### Table of crystals that contain nitrogen with densities of states near the Fermi level

We calculate densities of states near the Fermi level for 10 crystals that contain nitrogen with PBE, running SIESTA, and list the results below. Before these calculations, another method, r2SCAN, relaxes the crystal structures. The column of mean atomic mass comes from the chemical formula alone.

```
crystal   structure  mean atomic mass (u)  DOS within 0.2 eV of the Fermi level (states/eV per atom)
TaNbN        P4/nmm                    96                                                      0.569
ZrTaN        P4/nmm                    95                                                      0.659
HfW2MoN4      P-3m1                    87                                                      0.352
ZrHf3N4        Imm2                    85                                                      0.244
Ta4VN5        P-6m2                    84                                                      0.063
TaMoN2     P6_3/mmc                    76                                                      0.274
NbWCN          Pmma                    76                                                      0.236
Hf2Nb3N5       R-3m                    71                                                      0.398
Zr3N2          R-3c                    60                                                      0.410
AlWN2          P3m1                    60                                                      0.673
```

For the density of states near the Fermi level, AlWN2 leads the table with 0.673 states/eV per atom, and Ta4VN5 comes last with 0.063 states/eV per atom. We find no clear link between the mean atomic mass and the density of states near the Fermi level for these crystals.